This table gives calculated values of minimum direct gap, volume per atom and density for 16 crystals that contain hafnium. The calculations were done with vdW-DF-C09 in SIESTA 5.4.2. The mean atomic mass in the table is not a result of the calculations. It follows directly from the chemical formula.

```
crystal	structure	minimum direct gap (eV)	volume per atom (Å³)	mean atomic mass (u)	density (g/cm³)
ZrHf2Se6	C2/m	0.49	24.5	102.45	6.951
HfPtSi	half-Heusler	2.11	18.5	133.89	11.993
SrHf2SnO6	P4/mmm	2.96	13.9	65.93	7.895
Ba2ZrHfO6	P4/mmm	3.41	14.6	64.04	7.280
Hf3SnSe5S3	P3m1	0.97	23.9	95.43	6.624
CaHfSnPbO6	F-43m	3.21	13.7	64.05	7.763
HfO2	I4_1/amd	4.56	13.9	70.16	8.367
Hf3Ge3N8	R3	1.27	13.3	61.82	7.705
HfS2	CdI2 type	1.68	21.3	80.87	6.303
BaSrHf2O6	Imm2	3.86	14.0	67.79	8.032
HfO2	Pca2_1	4.51	11.0	70.16	10.597
HfNF	half-Heusler	4.11	11.3	70.50	10.389
Hf2Al2O7	C2/m	3.23	11.9	47.54	6.617
HfSeS	P-3m1	1.06	23.0	96.51	6.955
HfO2	P4_2/nmc	4.67	10.9	70.16	10.641
HfO2	fluorite	3.75	10.7	70.16	10.901
```

There is a tendency here: the larger the minimum direct gap, the smaller the volume per atom. It does not hold for every pair. Compared with Hf3Ge3N8, Ba2ZrHfO6 has the larger minimum direct gap (3.41 eV against 1.27 eV), yet its volume per atom of 14.6 Å³ is larger than the 13.3 Å³ of Hf3Ge3N8.

The 3 crystals that contain selenium have a mean minimum direct gap of 0.84 eV, while the rest have a mean of 3.33 eV. The largest minimum direct gap in this table is that of HfO2 (P4_2/nmc), 4.67 eV, while the smallest is that of ZrHf2Se6, 0.49 eV. Whether every one of these crystals can be made is not something these calculations reveal, and some exist only on paper.